Surface energy, mean nearest-neighbour distance and band gap of films with (100) faces that contain oxygen from calculation

Here you find 8 films with (100) faces that contain oxygen with their surface energy, mean nearest-neighbour distance and band gap, each calculated with PBE+D3 in CP2K.

```
crystal       crystal structure    film  surface energy (J/m²)  mean nearest-neighbour distance (Å)  band gap (eV)
CuBiTeO(100)             P4/nmm   6.0 Å                   0.67                               2.3953          0.000
LaCuSeO(100)             P4/nmm   8.1 Å                   0.98                               2.3518          1.426
Bi2SO2(100)              I4/mmm   7.6 Å                   0.72                               2.3314          1.528
SnO2(100)                rutile   4.8 Å                   1.31                               2.0491          1.486
CsO2(100)                I4/mmm   4.5 Å                   0.29                               1.9167          0.000
Al2O3(100)                 C2/m  17.4 Å                   0.93                               1.7945          4.383
BAsO4(100)                  I-4   9.0 Å                   1.46                               1.5221          2.938
AlNO4(100)                  I-4   6.9 Å                  −0.45                               1.4102          2.349
```

Sort the table by band gap, and the mean nearest-neighbour distance mostly decreases along it. Bi2SO2(100) and CsO2(100) go against the tendency. The band gap of Bi2SO2(100) is larger (1.528 eV, compared with 0.000 eV), and still its mean nearest-neighbour distance is larger: 2.3314 Å compared with 1.9167 Å.